Computed bulk modulus and formation energy of crystals of three elements

For 15 crystals of three elements, I calculated the bulk modulus and formation energy with MACE-MPA-0 in MACE, and the results are in the table below.

```
crystal,structure,bulk modulus (GPa),formation energy (eV/atom)
AgIrW2,Pmm2,276,0.2792
MnSnN2,C2/m,123,0.2408
Si5Ge5Pb2,P3m1,62,0.1896
MnFe3N,P4/mmm,194,-0.1015
In6AsP5,Cm,53,-0.1179
Ta6AlPt,Pm-3,200,-0.3048
Ta4Al11Pt,C222,173,-0.3821
Si5PbN8,R-3m,222,-0.4369
Zn6Te5S,P31m,47,-0.5353
CePdSn,half-Heusler,77,-0.8153
NaAuO,Cmme,34,-0.8211
K2TaI6,Fm-3m,11,-1.0501
Zr4Cr3N7,C2/m,219,-1.1308
BaTaO3,cubic perovskite,162,-2.9957
Sc3BiO6,R-3,137,-3.0477
```

Of all the crystals here, AgIrW2 has the highest bulk modulus (276 GPa) and K2TaI6 the lowest (11 GPa). I can't see any clear relation between the formation energy and the bulk modulus in this table. The 4 crystals that contain nitrogen have a mean bulk modulus of 190 GPa, and the others one of 112 GPa.